The table below lists the density, volume per atom and formation energy of 16 crystals that contain titanium, all calculated with PBEsol in VASP.

| crystal | structure | density (g/cm³) | volume per atom (Å³) | formation energy (eV/atom) |
|---|---|---|---|---|
| Ti2V2SiGe | P4mm | 5.75 | 14.37 | -0.677 |
| ZrTi7N8 | C2/m | 5.79 | 9.65 | -1.930 |
| TiGeO4 | R-3m | 2.26 | 22.60 | -2.353 |
| TiAlO3 | P6_3/mmc | 3.99 | 10.23 | -2.832 |
| Ti2Ir | I4/mcm | 9.68 | 16.46 | -0.559 |
| Ti2Si3C5 | R3m | 3.52 | 11.31 | -0.164 |
| LiTiPd2 | Heusler | 7.90 | 14.06 | -0.511 |
| TiSn3O8 | Pmmm | 6.99 | 10.53 | -1.866 |
| TiNiSi2Ge2 | C2 | 6.05 | 14.09 | -0.193 |
| SrTi2SnO6 | Amm2 | 5.45 | 12.14 | -2.824 |
| Li2TiZnH8 | P-1 | 2.29 | 8.18 | -0.213 |
| TiWSi4 | P4/nmm | 6.99 | 13.62 | -0.484 |
| TiSi2 | fluorite | 3.41 | 16.88 | 0.090 |
| TiAl | P4/nmm | 3.86 | 16.10 | -0.185 |
| Ti5SeS3 | Cm | 4.70 | 16.25 | -1.336 |
| TiNb3Al4Ru8 | R-3m | 9.10 | 14.18 | -0.672 |

In this table, knowing the formation energy of a crystal said little about its volume per atom. The formation energy was highest for TiSi2 (0.090 eV/atom) and lowest for TiAlO3 (-2.832 eV/atom). The 4 crystals that contain oxygen had a mean formation energy of -2.469 eV/atom. The others had a mean of -0.570 eV/atom.